Electron affinity, band gap, surface energy and mean nearest-neighbour distance for a set of films with (11-20) faces that contain tellurium

The table lists the electron affinity, band gap, surface energy and mean nearest-neighbour distance of 9 films with (11-20) faces that contain tellurium, all calculated with r2SCAN in GPAW.

```
crystal            crystal structure    film  electron affinity (eV)  band gap (eV)  surface energy (J/m²)  mean nearest-neighbour distance (Å)
ScCuTe2(11-20)                  P3m1   6.4 Å                   4.314            0.7                  0.530                                2.633
GeTe(11-20)                      R3m  10.4 Å                   4.157            0.8                  0.338                                2.681
MgPbTeSe(11-20)                  R3m   6.4 Å                   3.804            1.0                  0.498                                2.734
SnPb2Te2Se(11-20)              P-3m1   4.4 Å                   3.402            1.3                  0.202                                2.883
CdTe(11-20)                 wurtzite  11.5 Å                   3.687            1.9                  0.242                                2.790
CdHgTeS(11-20)                  P3m1   4.4 Å                   3.659            2.2                  0.152                                2.538
ZnCdTe2(11-20)                  P3m1   6.6 Å                   3.395            2.3                  0.250                                2.644
ZnCd2TeSe2(11-20)               P3m1   4.4 Å                   3.471            2.4                  0.289                                2.511
Zn2TeSe(11-20)                  P3m1   8.4 Å                   3.330            2.4                  0.261                                2.448
```

The calculated electron affinity was largest for ScCuTe2(11-20) (4.314 eV) and smallest for Zn2TeSe(11-20) (3.330 eV). In most cases, a larger electron affinity went with a smaller band gap. One counterexample was CdHgTeS(11-20), whose electron affinity of 3.659 eV was larger than that of SnPb2Te2Se(11-20), at 3.402 eV. Its band gap, 2.2 eV, was nevertheless larger than the 1.3 eV found for SnPb2Te2Se(11-20). A pair with nearly equal electron affinity was SnPb2Te2Se(11-20), at 3.402 eV, and ZnCdTe2(11-20), at 3.395 eV. The band gap was 1.3 eV for the first and 2.3 eV for the second. Splitting the table into the 3 crystals that contain zinc and the rest gave mean electron affinities of 3.399 eV and 3.837 eV.